The table below lists work function, surface energy and density of states near the Fermi level for 11 films with (100) faces. All values are calculated, using PBE in GPAW.

```json
[
  {"crystal": "AgAu5(100)", "crystal structure": "C2/m", "film": "14.3 Å", "work function (eV)": 5.10, "surface energy (J/m²)": 0.65, "DOS within 0.2 eV of the Fermi level (states/eV per atom)": 0.29},
  {"crystal": "AlCu(100)", "crystal structure": "C2/m", "film": "11.0 Å", "work function (eV)": 4.09, "surface energy (J/m²)": 1.48, "DOS within 0.2 eV of the Fermi level (states/eV per atom)": 0.34},
  {"crystal": "ZrGa3(100)", "crystal structure": "I4/mmm", "film": "8.0 Å", "work function (eV)": 4.08, "surface energy (J/m²)": 1.28, "DOS within 0.2 eV of the Fermi level (states/eV per atom)": 0.36},
  {"crystal": "Al4CuIr(100)", "crystal structure": "I422", "film": "12.2 Å", "work function (eV)": 4.25, "surface energy (J/m²)": 1.48, "DOS within 0.2 eV of the Fermi level (states/eV per atom)": 0.41},
  {"crystal": "WSiGe(100)", "crystal structure": "I4mm", "film": "9.9 Å", "work function (eV)": 4.82, "surface energy (J/m²)": 2.24, "DOS within 0.2 eV of the Fermi level (states/eV per atom)": 0.59},
  {"crystal": "MoSiGe(100)", "crystal structure": "Cmmm", "film": "4.6 Å", "work function (eV)": 4.41, "surface energy (J/m²)": 1.76, "DOS within 0.2 eV of the Fermi level (states/eV per atom)": 0.66},
  {"crystal": "TaNbCN(100)", "crystal structure": "Imm2", "film": "7.5 Å", "work function (eV)": 4.19, "surface energy (J/m²)": 2.72, "DOS within 0.2 eV of the Fermi level (states/eV per atom)": 0.68},
  {"crystal": "Ba4BiSb(100)", "crystal structure": "I4mm", "film": "8.0 Å", "work function (eV)": 2.59, "surface energy (J/m²)": 0.40, "DOS within 0.2 eV of the Fermi level (states/eV per atom)": 0.80},
  {"crystal": "MgW(100)", "crystal structure": "Cmmm", "film": "10.1 Å", "work function (eV)": 3.57, "surface energy (J/m²)": 1.83, "DOS within 0.2 eV of the Fermi level (states/eV per atom)": 0.87},
  {"crystal": "FeCo(100)", "crystal structure": "C2/m", "film": "8.5 Å", "work function (eV)": 4.07, "surface energy (J/m²)": 2.51, "DOS within 0.2 eV of the Fermi level (states/eV per atom)": 0.90},
  {"crystal": "NbW(100)", "crystal structure": "Cmmm", "film": "11.3 Å", "work function (eV)": 3.88, "surface energy (J/m²)": 3.33, "DOS within 0.2 eV of the Fermi level (states/eV per atom)": 1.20}
]
```

Work function and density of states near the Fermi level tend to go opposite ways. Where the work function is larger, the density of states near the Fermi level is usually lower. WSiGe(100) and AlCu(100) go against this. WSiGe(100) has the larger work function of the two (4.82 eV against 4.09 eV), but its density of states near the Fermi level is higher: 0.59 states/eV per atom against 0.34 states/eV per atom. The largest work function in the table belongs to AgAu5(100) (5.10 eV). The smallest belongs to Ba4BiSb(100) (2.59 eV).